Calculated formation energy, volume per atom and density for crystals that contain cadmium

The table below lists the formation energy, volume per atom and density of 11 crystals that contain cadmium, all calculated with PBEsol in CP2K.

```
crystal              formation energy (eV/atom)  volume per atom (Å³)  density (g/cm³)
CdTiO3 (R-3)                              -2.35                11.834              5.8
ZnCd3Te2Se2 (Pm)                          -0.45                30.154              5.6
CdSO4 (Pmn2_1)                            -1.45                12.357              4.7
CdPbTe2 (P3m1)                            -0.33                40.546              5.9
BaCdSn2 (Amm2)                            -0.27                34.675              5.8
Cd3Te2S (P3m1)                            -0.41                31.707              5.5
HgCdTe2 (P3m1)                            -0.38                35.447              6.7
Zn4CdSe2S3 (R3m)                          -0.71                21.846              4.8
BaSr2CdSiGe4 (Cm)                         -0.43                26.270              5.2
Cd2Sn2PbS5 (I4/mmm)                       -0.53                23.449              5.9
CdCu2GeSe4 (I-42m)                        -0.30                23.238              5.6
```

In most cases, a higher formation energy goes together with a larger volume per atom. Compared with ZnCd3Te2Se2, CdCu2GeSe4 has a higher formation energy (-0.30 eV/atom vs. -0.45 eV/atom) and still a smaller volume per atom (23.238 Å³ vs. 30.154 Å³), contrary to the trend.

Another exception concerns BaCdSn2 and CdPbTe2: BaCdSn2 has the higher formation energy of the two (-0.27 eV/atom versus -0.33 eV/atom), yet its volume per atom (34.675 Å³) is smaller than that of CdPbTe2 (40.546 Å³). At the upper end of the range of volume per atom lies CdPbTe2 with 40.546 Å³, and at the lower end CdTiO3 with 11.834 Å³. A mean volume per atom of 34.464 Å³ is found for the 4 entries that contain tellurium, while the remaining entries give 21.953 Å³.